Bulk moduli across crystals of two elements

Computed with LDA (unnamed code): bulk moduli for 20 crystals of two elements. Mean atomic masses are from the formulas, not from the runs.

```
crystal  structure  bulk modulus (GPa)  mean atomic mass (u)
WIr           Pmma                 378                   188
TaRu3     P6_3/mmc                 319                   121
MoRh         P-6m2                 306                    99
NbRh3        Pm-3m                 301                   100
RuO2        rutile                 301                    44
Fe3Co       P4/mmm                 241                    57
YPt3         Pm-3m                 211                   169
GeRh          Pnma                 174                    88
Au5Sn          R32                 162                   184
GePd          Pnma                 156                    90
Ti2Cu       I4/mmm                 148                    53
PtAl2     fluorite                 145                    83
CuIn      P6_3/mmc                  95                    89
SnGe3       I4/mmm                  71                    84
LiB       P6_3/mmc                  63                     9
SnBi          Cmce                  60                   164
SnBi          Cmmm                  58                   164
Bi4Te3        R-3m                  45                   174
LaBr3       P6_3/m                  35                    95
BeF2        P3_121                  26                    16
```

There is no clear relation between the bulk modulus and the mean atomic mass in this table. Split the table: the 3 crystals that contain bismuth average 54 GPa in bulk modulus, the others 184 GPa. The highest bulk modulus belongs to WIr (378 GPa) and the lowest to BeF2 (26 GPa).